Worked example: densities of states near the Fermi level of crystals that contain ruthenium

For this exercise, 12 crystals that contain ruthenium were calculated with PBE in FLEUR MaX-R8.1, and the table gives their densities of states near the Fermi level. The crystal structures used here had been relaxed beforehand with PBEsol. The mean atomic mass in the table is simply derived from the formula of each crystal.

\begin{tabular}{lrr}
\hline
crystal & DOS within 0.2 eV of the Fermi level (states/eV per atom) & mean atomic mass (u) \\
\hline
Al4NiRhRu2 (R-3m) & 0.19 & 58.96 \\
Al2CuRu (P4/mmm) & 0.30 & 54.64 \\
NiRuSi4 (R-3m) & 0.35 & 45.35 \\
Al2NiRu (P4/mmm) & 0.35 & 53.43 \\
SrRu2PbO6 (Fm-3m) & 0.46 & 59.30 \\
Al2CoRu (I4/mmm) & 0.49 & 53.49 \\
ZrRuAs (P-62m) & 0.64 & 89.07 \\
NbCoIrRu (Pmmm) & 0.80 & 111.28 \\
Mn6PdRu (P-6m2) & 1.09 & 67.14 \\
Ni2RuGe (Heusler) & 1.23 & 72.77 \\
Ni2PtRu (R-3m) & 1.32 & 103.38 \\
Ni7Ru (Im-3m) & 1.66 & 63.99 \\
\hline
\end{tabular}

Crystals with a higher density of states near the Fermi level mostly have a higher mean atomic mass as well. Not every pair follows this. Although Ni7Ru has a higher density of states near the Fermi level than NbCoIrRu (1.66 states/eV per atom against 0.80 states/eV per atom), its mean atomic mass is lower (63.99 u against 111.28 u).